We ran PBE calculations in VASP 6.6.1 for 13 point defects in crystals that contain ruthenium, and the table shows the resulting distance to the site's neighbours and change in volume per atom.

```
crystal     crystal structure                                        defect  mean distance to neighbours (Å)  change in volume (%)
Al4CoRhRu2             P4/mmm                                        25% Mo                           2.6539                 2.197
RuSb2                    Pnnm                                        25% Sn                           2.9255                 1.004
PdRuSi2                Pmn2_1                                      12.5% Zn                           2.5874                 0.955
HfIrRu2O8                P2/m                                       12.5% N                           1.9328                 0.162
RuWO4                    Cmmm  25% N, −2% biaxial strain in the (010) plane                           1.9229                 0.147
AlCuRu           half-Heusler                    Ga-doped, cell of 24 atoms                           2.4566                 0.097
Zr2FeRuSe2                R3m                                      12.5% As                           2.7985                -0.037
ScRu2                P6_3/mmc                                        25% Hf                           3.0680                -0.126
BaRu2As2               I4/mmm                    Ge-doped, cell of 25 atoms                           2.4523                -0.182
TiRu                CsCl type                                      6.25% Zn                           2.6999                -0.387
Ru                        hcp                    Co-doped, cell of 36 atoms                           2.6723                -0.581
IrRuSi4                P4/mmm                    Co-doped, cell of 24 atoms                           2.3266                -1.891
Sr2FeRuO6               Fm-3m                                       16.7% N                           1.7806                -1.962
```

Of all entries, Sr2FeRuO6 with 16.7% N has the smallest distance to the site's neighbours and ScRu2 with 25% Hf the largest, at 1.7806 Å and 3.0680 Å respectively. Knowing the distance to the site's neighbours of a crystal here tells you little about its change in volume per atom. If you split the table, the 3 crystals that contain oxygen come to a mean distance to the site's neighbours of 1.8788 Å, compared with 2.6641 Å for the rest. Similar distance to the site's neighbours does not guarantee similar change in volume per atom: Al4CoRhRu2 with 25% Mo has 2.6539 Å and 2.197 %, while Co-doped Ru has 2.6723 Å and -0.581 %.